This table covers 12 point defects in crystals that contain tellurium. Its columns hold the substitution energy, distance to the site's neighbours and change in volume per atom, which we obtain from rVV10 calculations in VASP.

```
crystal     crystal structure                      defect  substitution energy (eV)  mean distance to neighbours (Å)  change in volume (%)
HfTe2               CdI2 type  Se-doped, cell of 27 atoms                    -0.729                            2.710                -0.737
MoTe2                P6_3/mmc   K-doped, cell of 24 atoms                     2.826                            3.188                 6.463
Zr2TeSe2S                P3m1  Ta-doped, cell of 24 atoms                     1.666                            2.666                -1.732
Ge2Sb2Te5               P-3m1  Hf-doped, cell of 36 atoms                    -1.102                            2.953                -0.110
ZrMo3Te8                   Pm  Bi-doped, cell of 24 atoms                     0.545                            2.992                 0.485
Ge4SnTe4S                 R3m  Bi-doped, cell of 30 atoms                     0.986                            2.887                 0.466
VMo3Te8                    Pm  Br-doped, cell of 24 atoms                    -0.581                            2.603                 0.052
Mo2TeSeS2                P3m1  Bi-doped, cell of 36 atoms                     1.961                            2.910                 1.161
WMo3Te6Se2               P3m1  Bi-doped, cell of 36 atoms                     2.768                            3.007                 3.315
W4Te3Se5                   Pm  Ta-doped, cell of 24 atoms                    -0.782                            2.675                 0.585
AlGe2SbTe5               P3m1  Sn-doped, cell of 36 atoms                     0.294                            3.102                 1.225
WMoTe4                  P-3m1  Bi-doped, cell of 36 atoms                     1.321                            2.920                -0.063
```

The change in volume per atom ranges from -1.732 % for Ta-doped Zr2TeSe2S to 6.463 % for K-doped MoTe2. On the whole, the crystals with the larger distance to the site's neighbours also have the larger change in volume per atom. Compare Hf-doped Ge2Sb2Te5 and Ta-doped W4Te3Se5. The distance to the site's neighbours of Hf-doped Ge2Sb2Te5 is larger, 2.953 Å against 2.675 Å, but its change in volume per atom is smaller: -0.110 % against 0.585 %. The 6 crystals that contain molybdenum have a mean change in volume per atom of 1.902 %, while the others average -0.050 %. All defects here carry no charge. We compute their energies for atoms exchanged with the pure elements.